The table below lists the surface energy, mean nearest-neighbour distance and work function of 8 films with (110) faces that contain antimony, as calculated with PBEsol in VASP 6.6.1.

\begin{tabular}{lrrrrr}
\hline
crystal & crystal structure & film & surface energy (J/m²) & mean nearest-neighbour distance (Å) & work function (eV) \\
\hline
SbO2(110) & C2/c & 10.1 Å & 1.35 & 1.9812 & 5.86 \\
AlSb(110) & zinc blende & 6.5 Å & 0.66 & 2.6687 & 4.97 \\
ScNiSb(110) & half-Heusler & 6.4 Å & 1.60 & 2.5342 & 4.06 \\
LaSb(110) & rock salt & 9.1 Å & 1.03 & 3.1340 & 3.57 \\
HoSb(110) & rock salt & 4.3 Å & 0.64 & 3.0171 & 4.49 \\
NbSb2(110) & C2/m & 13.4 Å & 1.28 & 2.8192 & 4.68 \\
ScNi2Sb(110) & Heusler & 8.7 Å & 1.23 & 2.5520 & 3.80 \\
LuNiSb(110) & half-Heusler & 6.6 Å & 1.53 & 2.6025 & 4.05 \\
\hline
\end{tabular}

The surface energy and the mean nearest-neighbour distance are seen to move in opposite directions in most cases, so that crystals with a higher surface energy tend to show a smaller mean nearest-neighbour distance. If ScNiSb(110) is compared with SbO2(110), the tendency is seen to be reversed. The surface energy of ScNiSb(110) (1.60 J/m²) is higher than that of SbO2(110) (1.35 J/m²), whereas its mean nearest-neighbour distance (2.5342 Å) is larger than that of SbO2(110) (1.9812 Å). The highest surface energy in the table is found for ScNiSb(110), at 1.60 J/m², and the lowest surface energy for HoSb(110), at 0.64 J/m². A mean surface energy of 1.45 J/m² is obtained for the 3 crystals that contain nickel, and one of 0.99 J/m² for the rest.